Debye temperature and bulk modulus for a set of crystals of two elements

The following table summarises the Debye temperature and bulk modulus obtained so far for 15 crystals of two elements. Every value comes from a calculation with rev-vdW-DF2, run in VASP 6.6.1.

<table>
<tr><th>crystal</th><th>structure</th><th>elastic Debye temperature (K)</th><th>bulk modulus (GPa)</th></tr>
<tr><td>PbSe</td><td>NiAs type</td><td>182.66</td><td>48.45</td></tr>
<tr><td>MgGa3</td><td>Cu3Au type</td><td>189.33</td><td>49.00</td></tr>
<tr><td>HfTe2</td><td>Pa-3</td><td>197.23</td><td>69.57</td></tr>
<tr><td>P2O3</td><td>Fd-3m</td><td>198.72</td><td>8.49</td></tr>
<tr><td>SnSe</td><td>NiAs type</td><td>207.14</td><td>46.18</td></tr>
<tr><td>SnS</td><td>Pnma</td><td>229.15</td><td>32.35</td></tr>
<tr><td>SnS</td><td>NiAs type</td><td>233.41</td><td>49.61</td></tr>
<tr><td>LiGa3</td><td>Cu3Au type</td><td>240.85</td><td>46.80</td></tr>
<tr><td>AlIr</td><td>CsCl type</td><td>367.75</td><td>238.68</td></tr>
<tr><td>ZnO</td><td>zinc blende</td><td>386.00</td><td>136.58</td></tr>
<tr><td>RuSe2</td><td>Pa-3</td><td>435.80</td><td>146.45</td></tr>
<tr><td>PtRu3</td><td>Cu3Au type</td><td>498.79</td><td>316.37</td></tr>
<tr><td>WO3</td><td>P6/mmm</td><td>562.20</td><td>181.76</td></tr>
<tr><td>RuS2</td><td>Pa-3</td><td>602.79</td><td>179.75</td></tr>
<tr><td>SiC</td><td>P6_3mc</td><td>1148.63</td><td>215.11</td></tr>
</table>

Among these crystals, PtRu3 has the highest bulk modulus, at 316.37 GPa, while P2O3 has the lowest, at 8.49 GPa. The table suggests that a higher Debye temperature goes, more often than not, with a higher bulk modulus. The comparison between SnS (Pnma) and MgGa3 runs the other way. Although the Debye temperature of SnS (Pnma) is higher, at 229.15 K against 189.33 K, its bulk modulus is lower, at 32.35 GPa against 49.00 GPa. The mean bulk modulus of the 3 crystals that contain ruthenium is 214.19 GPa. The crystals that remain have a mean bulk modulus of 93.55 GPa.